Calculated maximum atomic spin moment, formation energy and volume per atom for crystals of space group I4_1/amd

Here are calculated values for 8 crystals of space group I4_1/amd, covering maximum atomic spin moment, formation energy and volume per atom, obtained with PBE+U using VASP. The mean atomic mass column comes straight from the chemical formula rather than from the calculations.

| crystal | max. spin moment of an atom (μB) | formation energy (eV/atom) | volume per atom (Å³) | mean atomic mass (u) |
|---|---|---|---|---|
| Gd2Hg2Pt4As3 | 6.90 | -0.56 | 21.08 | 156 |
| EuZn8Cd3 | 6.74 | -0.14 | 18.68 | 84 |
| GdMnSi2 | 6.92 | -0.55 | 17.25 | 67 |
| LaVO4 | 0.00 | -3.23 | 15.62 | 42 |
| Ni2SbO5 | 1.69 | -1.26 | 13.28 | 40 |
| LuVO4 | 0.00 | -3.21 | 13.05 | 48 |
| V2InO4 | 2.26 | -2.22 | 12.30 | 40 |
| CdNi2O4 | 1.29 | -1.10 | 11.47 | 42 |

The volume per atom is largest for Gd2Hg2Pt4As3, at 21.08 Å³, and smallest for CdNi2O4, at 11.47 Å³. Crystals with a higher mean atomic mass tend to have a larger volume per atom as well, though the trend is not strict. The trend breaks for CdNi2O4 relative to Ni2SbO5, where a higher mean atomic mass (42 u rather than 40 u) comes with a volume per atom that is smaller, namely 11.47 Å³ rather than 13.28 Å³. For the 5 crystals that contain oxygen, the mean volume per atom is 13.14 Å³. The rest of the table averages 19.00 Å³.